The following table gives Poisson's ratio, elastic constant C44 and volume per atom for 7 crystals of space group I4_1md, as calculated by UPET at the PET-OMat-S level.

```
crystal  Poisson's ratio  C44 (GPa)  volume per atom (Å³)
B2TeS2            0.1998       50.7                 17.06
NbN               0.2323      189.6                 11.12
TiNbCN            0.2462      142.7                 10.63
TaP               0.2617      117.0                 15.93
NbAs              0.2723       92.9                 17.87
ScTaO4            0.2967       93.3                 12.16
HfVO4             0.2980      106.1                 11.52
```

The highest Poisson's ratio in the table is that of HfVO4 (0.2980), the lowest that of B2TeS2 (0.1998). Elastic constant C44 and Poisson's ratio show no clear relation in this table.